## Calculated Poisson's ratio, density of states near the Fermi level, density and elastic constant C12 of crystals that contain zirconium

HSE06 calculations in the unnamed code give the Poisson's ratio, density of states near the Fermi level, density and elastic constant C12 shown below for 8 crystals that contain zirconium.

| crystal | structure | Poisson's ratio | DOS within 0.2 eV of the Fermi level (states/eV per atom) | density (g/cm³) | C12 (GPa) |
|---|---|---|---|---|---|
| ZrC | rock salt | 0.1949 | 0.11 | 6.64 | 109.10 |
| Zr3Al3Cu2Pt | P-62m | 0.2589 | 0.37 | 7.37 | 80.68 |
| ZrHf3N4 | P4/mmm | 0.2593 | 0.26 | 12.18 | 249.27 |
| Zr3HfCN3 | Pm-3m | 0.2160 | 0.23 | 8.73 | 122.26 |
| Zr3Al3Cu2Pd | P-62m | 0.2678 | 0.38 | 6.41 | 80.74 |
| Zr3Al3Cu2Rh | P-62m | 0.2843 | 0.51 | 6.41 | 90.29 |
| ZrHfAl4 | F-43m | 0.1735 | 0.23 | 6.01 | 49.39 |
| ZrNiGe2 | P4/nmm | 0.2648 | 0.42 | 7.63 | 58.76 |

With 0.2843, Zr3Al3Cu2Rh tops the table in Poisson's ratio. At the bottom is ZrHfAl4, with 0.1735. Where the Poisson's ratio is higher, the density of states near the Fermi level is usually higher too. An exception: ZrC has the higher Poisson's ratio (0.1949 against 0.1735 for ZrHfAl4) but a lower density of states near the Fermi level (0.11 states/eV per atom against 0.23 states/eV per atom). Crystals that contain copper (3 in all) average 0.2703 in Poisson's ratio, against 0.2217 for the remaining ones.